For 12 films with (10-10) faces, the table gives density of states near the Fermi level and work function. The values come from LDA calculations run in CP2K. Before these calculations, all structures had been relaxed with r2SCAN.

```
crystal          crystal structure    film  DOS within 0.2 eV of the Fermi level (states/eV per atom)  work function (eV)
Ti2GaC(10-10)             P6_3/mmc   5.3 Å                                                      0.951               4.378
Cr2N(10-10)                  P-31m   8.2 Å                                                      0.846               4.247
ScAgGe(10-10)                P-62m  19.7 Å                                                      0.352               4.005
Sc2CO(10-10)                  R-3m   5.6 Å                                                      0.517               3.915
Ni2Cu7(10-10)                P-31m  15.0 Å                                                      0.560               4.738
Cu2Ag(10-10)                 P-3m1  11.7 Å                                                      0.288               4.920
MgGa3Ni4(10-10)               R-3m   5.9 Å                                                      0.602               4.340
Ti3Al2Mo(10-10)              P-3m1  15.4 Å                                                      0.685               4.029
ZrS(10-10)               NiAs type  11.6 Å                                                      0.533               4.086
Zr6ZnSb2(10-10)              P-62m  19.8 Å                                                      0.863               4.004
Zr6GeBi2(10-10)              P-62m  19.8 Å                                                      0.687               4.054
Al5Mo(10-10)                P6_322   8.5 Å                                                      0.510               4.266
```

Across these crystals, knowing the density of states near the Fermi level says little about the work function. The highest density of states near the Fermi level in the table belongs to Ti2GaC(10-10), at 0.951 states/eV per atom, and the lowest to Cu2Ag(10-10), at 0.288 states/eV per atom.